## Density of states near the Fermi level and mean nearest-neighbour distance across a set of crystals of three elements

We calculated the density of states near the Fermi level and mean nearest-neighbour distance of 18 crystals of three elements with PBEsol, running the calculations in VASP 6.6.1. The table gathers the results.

```
crystal   structure  DOS within 0.2 eV of the Fermi level (states/eV per atom)  mean nearest-neighbour distance (Å)
MgScAu2     Heusler                                                      0.508                                 2.86
Ag6AsP       P4/mmm                                                      0.323                                 2.84
In3CuAg        P3m1                                                      0.361                                 2.77
Zr4SiGe3       Pmm2                                                      0.363                                 2.74
HfPt4Ge       P-6m2                                                      0.505                                 2.63
ScIrAs        P-62m                                                      0.581                                 2.58
NbGaP         P-62m                                                      0.505                                 2.58
AlCu2Ag          Pm                                                      0.282                                 2.57
NiPtGe3        P3m1                                                      0.483                                 2.47
MnFe2Co        Cmcm                                                      1.019                                 2.38
AlFe5Si4     P4/mmm                                                      0.348                                 2.35
Zr3NbN4        Cmmm                                                      0.374                                 2.25
Cr6GaPb        Pm-3                                                      0.739                                 2.21
HfNbO4       P4/mmm                                                      0.732                                 2.15
Ca2NbO4      I4/mmm                                                      0.375                                 2.05
Mn2NCl        P-4m2                                                      0.665                                 1.99
TlCuO2     P6_3/mmc                                                      0.692                                 1.93
ZnAl2O4      I4/mmm                                                      0.089                                 1.78
```

For density of states near the Fermi level, the table runs from 0.089 states/eV per atom for ZnAl2O4 up to 1.019 states/eV per atom for MnFe2Co. For mean nearest-neighbour distance and density of states near the Fermi level, this table shows no clear relation. Splitting the table helps here. Crystals that contain aluminium, 3 in all, average 0.240 states/eV per atom in density of states near the Fermi level, and the rest average 0.548 states/eV per atom. Even with nearly equal mean nearest-neighbour distance, at 2.38 Å for MnFe2Co and 2.35 Å for AlFe5Si4, the two crystals differ clearly in density of states near the Fermi level, which is 1.019 states/eV per atom and 0.348 states/eV per atom.